This table summarises the density and volume per atom of 8 crystals that contain nickel. The values are not measured but were calculated with PET-OMat-S in UPET. The column of mean atomic mass is obtained from the formula of each crystal rather than from the calculations. These calculations leave open whether each crystal can be prepared. Some of the structures considered are known only on paper.

```
crystal     structure  density (g/cm³)  volume per atom (Å³)  mean atomic mass (u)
NiRe2Sn          Ama2           14.740                15.485                137.46
Co2NiAuAs2      P-62m           10.328                14.025                 87.23
CoNiW2         P4/mmm           14.954                13.473                121.33
Fe6NiPd        P4/mmm            8.496                12.220                 62.52
Fe4CoNi2Pd       Amm2            8.784                11.959                 63.26
MnFeCo3Ni3       P4mm            8.663                11.110                 57.96
FeCo2Ni          P3m1            8.769                11.002                 58.10
FeNi7            C2/m            8.918                10.863                 58.34
```

The volume per atom ranges from 10.863 Å³ for FeNi7 to 15.485 Å³ for NiRe2Sn. A higher mean atomic mass is, for the most part, accompanied by a larger volume per atom. FeNi7 departs from this tendency. Its mean atomic mass is higher than that of MnFeCo3Ni3 (58.34 u against 57.96 u), yet its volume per atom is smaller (10.863 Å³ against 11.110 Å³). Separating out the 5 crystals that contain iron gives a mean volume per atom of 11.431 Å³ for this group and 14.328 Å³ for the others.